## Point defects in crystals that contain sodium: distance to the site's neighbours and change in volume per atom

The table below lists 9 point defects in crystals that contain sodium with their distance to the site's neighbours and change in volume per atom, all calculated with SevenNet-l3i5 in SevenNet.

| crystal | crystal structure | defect | mean distance to neighbours (Å) | change in volume (%) |
|---|---|---|---|---|
| RbNa2BO3 | Pmmn | 16.7% H | 1.2789 | 33.47 |
| NaNO3 | R-3c | P-doped, cell of 30 atoms | 1.4926 | 1.96 |
| Na3CuO2 | R-3c | Zn-doped, cell of 24 atoms | 1.8014 | 1.20 |
| NaNbO3 | R3c | 12.5% Zn | 2.2360 | -1.73 |
| Na6ZnSe4 | P6_3mc | P-doped, cell of 44 atoms | 2.3512 | 0.10 |
| NaFeAs | P4/nmm | 12.5% Cu | 2.4522 | 1.62 |
| NaBiO3 | R-3 | Ag-doped, cell of 30 atoms | 2.4543 | -0.31 |
| NaBiTe2 | R3m | 12.5% Mg | 2.8464 | -0.81 |
| NaInSe2 | R-3m | P-doped, cell of 28 atoms | 2.8558 | -0.35 |

The largest distance to the site's neighbours in the table belongs to P-doped NaInSe2 (2.8558 Å), and the smallest to RbNa2BO3 with 16.7% H (1.2789 Å). There is a tendency for a larger distance to the site's neighbours to come with a smaller change in volume per atom, with some exceptions.

One exception is Ag-doped NaBiO3 compared with NaNbO3 with 12.5% Zn: Ag-doped NaBiO3 has the larger distance to the site's neighbours of the two (2.4543 Å against 2.2360 Å), yet its change in volume per atom is larger (-0.31 % against -1.73 %). If we take only the 5 crystals that contain oxygen, the mean distance to the site's neighbours is 1.8526 Å. For the rest it is 2.6264 Å.